**Table of longitudinal speed of sound and estimated Vickers hardness for crystals that contain arsenic**

Here we collect 10 crystals that contain arsenic and list their longitudinal speed of sound and estimated Vickers hardness. All values were calculated with PET-OMAD-S+D3(BJ), using UPET.

| crystal | structure | longitudinal speed of sound (km/s) | estimated Vickers hardness (GPa) |
|---|---|---|---|
| AlGaInAs3 | Imm2 | 4.6 | 4.58 |
| B4As3N | P-43m | 8.3 | 20.20 |
| Al4SbAsP2 | Cm | 5.9 | 5.05 |
| Ga6SbAsP4 | Cm | 5.2 | 6.41 |
| Al2In4B2Sb3As5 | P1 | 4.3 | 4.19 |
| Al2In5As6N | Imm2 | 4.5 | 4.42 |
| Al3GaAs2P2 | Pm | 6.0 | 5.91 |
| Al3SbAsP | Imm2 | 5.6 | 4.96 |
| AlGaInAs3 | Cm | 4.6 | 4.64 |
| GaIn2AsN2 | Imm2 | 5.1 | 6.50 |

Of all the crystals listed, B4As3N has the highest estimated Vickers hardness (20.20 GPa) and Al2In4B2Sb3As5 the lowest (4.19 GPa). In most cases, going to a crystal with a higher longitudinal speed of sound also brings a higher estimated Vickers hardness. A counterexample is Al4SbAsP2, which has a higher longitudinal speed of sound than GaIn2AsN2 (5.9 km/s against 5.1 km/s) and still an estimated Vickers hardness that is lower (5.05 GPa against 6.50 GPa).